### Data for crystals that contain selenium: volume per atom and minimum optical phonon frequency

This table contains calculated volume per atom and minimum optical phonon frequency for 8 crystals that contain selenium. Method: PET-OMAD-S+D3(BJ). Code: UPET 0.3.1.

| crystal | volume per atom (Å³) | min. optical phonon at Γ (cm⁻¹) |
|---|---|---|
| YHSe (P-6m2) | 15.39 | 207.7 |
| LiInCd2Se4 (I-42m) | 25.92 | 45.7 |
| MgZnSe2 (R3m) | 23.43 | 45.7 |
| CdSe (wurtzite) | 27.26 | 27.9 |
| BiSb3Se6 (R3m) | 25.25 | 27.7 |
| Zn3Te2Se (P3m1) | 25.20 | 26.2 |
| RbMg2AsSe (I-4m2) | 30.65 | 23.3 |
| Mg2HgTe2Se (P3m1) | 30.12 | 18.5 |

The volume per atom ranges from 15.39 Å³ for YHSe to 30.65 Å³ for RbMg2AsSe. The table shows a broad inverse relation between minimum optical phonon frequency and volume per atom: a higher minimum optical phonon frequency usually accompanies a smaller volume per atom. A deviation: LiInCd2Se4 has minimum optical phonon frequency 45.7 cm⁻¹ and volume per atom 25.92 Å³, while Zn3Te2Se has minimum optical phonon frequency 26.2 cm⁻¹ and volume per atom 25.20 Å³. Although the minimum optical phonon frequency of LiInCd2Se4 is higher, its volume per atom is larger. Mean volume per atom: 28.07 Å³ for the 3 crystals that contain magnesium, 23.80 Å³ for the rest.